Using SIESTA 5.4.2, the density and band gap of 11 crystals that contain lithium were calculated with RPBE. The results are tabulated below. No calculation is involved in the mean atomic mass, which is fixed by the formula.

| crystal | structure | density (g/cm³) | band gap (eV) | mean atomic mass (u) |
|---|---|---|---|---|
| LiLaZrHfO6 | I-4 | 6.2 | 3.547 | 51.16 |
| LiAlO2 | P4_12_12 | 2.5 | 4.519 | 16.48 |
| Li3GaIn | R3m | 3.8 | 0.000 | 41.07 |
| LiTaO3 | R3c | 7.0 | 3.677 | 47.18 |
| LiAu | NiAs type | 8.9 | 0.000 | 101.95 |
| Li2Mg3Au | P-3m1 | 4.1 | 0.000 | 47.29 |
| LiAg2 | P-62m | 7.2 | 0.000 | 74.23 |
| Na3Li3P2 | P3m1 | 1.5 | 1.008 | 18.97 |
| LiNiClO6 | P312 | 3.5 | 0.952 | 21.90 |
| Li2TaNbO6 | R3 | 5.7 | 3.435 | 38.37 |
| Li2ZnGe2O6 | P2 | 3.2 | 2.623 | 29.14 |

Where the mean atomic mass is higher, the density is usually higher too. One exception is given by LiLaZrHfO6 and LiTaO3, with values of mean atomic mass of 51.16 u and 47.18 u and values of density of 6.2 g/cm³ and 7.0 g/cm³. Here the crystal with the higher mean atomic mass, LiLaZrHfO6, has the lower density. The heavier atoms of LiLaZrHfO6 are outweighed by the room they take up, with a volume per atom of 13.77 Å³ against 11.17 Å³ for LiTaO3. As density is mean atomic mass over volume per atom, LiLaZrHfO6 is the less dense of the two. The density ranges from 1.5 g/cm³ for Na3Li3P2 to 8.9 g/cm³ for LiAu.